Calculated values (r2SCAN, Quantum ESPRESSO) of the densities of states near the Fermi level are tabulated for 11 crystals that contain sulfur. Geometries: relaxed earlier with PBE+D3(BJ). Mean atomic masses are taken from the formulas, not from the calculations.

```
crystal  structure  mean atomic mass (u)  DOS within 0.2 eV of the Fermi level (states/eV per atom)
PtWS4        P-6m2                 84.53                                                       0.48
ReWS4        P-6m2                 83.05                                                       0.56
TaWS4        P-6m2                 82.17                                                       0.38
TaMoS4       P-6m2                 67.52                                                       0.38
VReS4        P-6m2                 60.90                                                       0.87
MoS2     CdI2 type                 53.36                                                       0.40
NbMoS4       P-6m2                 52.85                                                       0.41
NbS2      P6_3/mmc                 52.34                                                       0.84
NbCoS4       P-6m2                 46.68                                                       0.72
TiMoS4          Pm                 45.34                                                       0.52
ScNbS4        P2/m                 44.35                                                       0.09
```

The density of states near the Fermi level of VReS4, 0.87 states/eV per atom, is the highest density of states near the Fermi level in the table. At the other end stands ScNbS4 with 0.09 states/eV per atom. No tendency linking the mean atomic mass to the density of states near the Fermi level can be made out from these values.